Using PBE0+D3(BJ) in the unnamed plane-wave code, we calculated the band gaps of 12 crystals of two elements, and the results are listed below. The structures used here had been relaxed beforehand with a different method, PBEsol. Unlike the other columns, the mean atomic mass comes straight from the formula rather than from the calculations.

| crystal | structure | mean atomic mass (u) | band gap (eV) |
|---|---|---|---|
| AlN | rock salt | 20.49 | 6.80 |
| MgH2 | rutile | 8.77 | 5.50 |
| MgH2 | Imma | 8.77 | 4.78 |
| MgH2 | Pa-3 | 8.77 | 4.40 |
| Nb2O5 | Pmmn | 37.97 | 4.35 |
| Nb2O5 | P2/m | 37.97 | 3.79 |
| Nb2O5 | Cmmm | 37.97 | 3.61 |
| Nb2O5 | I4/mmm | 37.97 | 3.10 |
| AgBr | wurtzite | 93.89 | 3.07 |
| Cu2O | Pn-3m | 47.70 | 2.85 |
| WN2 | P-6m2 | 70.62 | 2.37 |
| InAs | wurtzite | 94.87 | 1.11 |

The table spans band gap values from 1.11 eV for InAs up to 6.80 eV for AlN. Crystals with a higher mean atomic mass tend to have a smaller band gap, though there are exceptions. Exceptions exist. Take AlN: its mean atomic mass, 20.49 u, is higher than that of MgH2 (Imma), 8.77 u. Yet its band gap, 6.80 eV, is larger than that of MgH2 (Imma), 4.78 eV. A mean band gap of 4.89 eV applies to the 3 crystals that contain hydrogen, against 3.45 eV for all other entries.